**Calculated maximum zone-centre phonon frequency without LO shift and mean nearest-neighbour distance of crystals of space group P4/mmm**

Below are maximum zone-centre phonon frequency without LO shift and mean nearest-neighbour distance of 11 crystals of space group P4/mmm, calculated with r2SCAN using VASP 6.6.1. The mean atomic mass follows directly from each formula and is not a result of the calculations.

```json
[
  {"crystal": "AlSnTe2", "max. phonon at Γ, no LO shift (cm⁻¹)": 98, "mean atomic mass (u)": 100, "mean nearest-neighbour distance (Å)": 3.051},
  {"crystal": "Li2BrCl", "max. phonon at Γ, no LO shift (cm⁻¹)": 273, "mean atomic mass (u)": 32, "mean nearest-neighbour distance (Å)": 2.647},
  {"crystal": "Tl2PdCl4", "max. phonon at Γ, no LO shift (cm⁻¹)": 314, "mean atomic mass (u)": 94, "mean nearest-neighbour distance (Å)": 2.596},
  {"crystal": "NbAlCo2", "max. phonon at Γ, no LO shift (cm⁻¹)": 359, "mean atomic mass (u)": 59, "mean nearest-neighbour distance (Å)": 2.500},
  {"crystal": "TiPbTeO2", "max. phonon at Γ, no LO shift (cm⁻¹)": 346, "mean atomic mass (u)": 83, "mean nearest-neighbour distance (Å)": 2.361},
  {"crystal": "CoPdSi4", "max. phonon at Γ, no LO shift (cm⁻¹)": 394, "mean atomic mass (u)": 46, "mean nearest-neighbour distance (Å)": 2.338},
  {"crystal": "TaNbC2", "max. phonon at Γ, no LO shift (cm⁻¹)": 594, "mean atomic mass (u)": 74, "mean nearest-neighbour distance (Å)": 2.237},
  {"crystal": "InH2F", "max. phonon at Γ, no LO shift (cm⁻¹)": 1685, "mean atomic mass (u)": 34, "mean nearest-neighbour distance (Å)": 1.943},
  {"crystal": "GaH2F", "max. phonon at Γ, no LO shift (cm⁻¹)": 1840, "mean atomic mass (u)": 23, "mean nearest-neighbour distance (Å)": 1.758},
  {"crystal": "Mg3BN3", "max. phonon at Γ, no LO shift (cm⁻¹)": 1777, "mean atomic mass (u)": 18, "mean nearest-neighbour distance (Å)": 1.749},
  {"crystal": "AlH2F", "max. phonon at Γ, no LO shift (cm⁻¹)": 2021, "mean atomic mass (u)": 12, "mean nearest-neighbour distance (Å)": 1.713}
]
```

Of all entries, AlH2F has the highest maximum zone-centre phonon frequency without LO shift (2021 cm⁻¹) and AlSnTe2 the lowest (98 cm⁻¹). Crystals with a larger mean nearest-neighbour distance mostly have a lower maximum zone-centre phonon frequency without LO shift. NbAlCo2 and TiPbTeO2 go against this: NbAlCo2 has the larger mean nearest-neighbour distance of the two (2.500 Å against 2.361 Å), yet its maximum zone-centre phonon frequency without LO shift is higher, 359 cm⁻¹ against 346 cm⁻¹. Split by whether they contain fluorine, the crystals differ in mean maximum zone-centre phonon frequency without LO shift: 1849 cm⁻¹ for those 3, 519 cm⁻¹ for the others.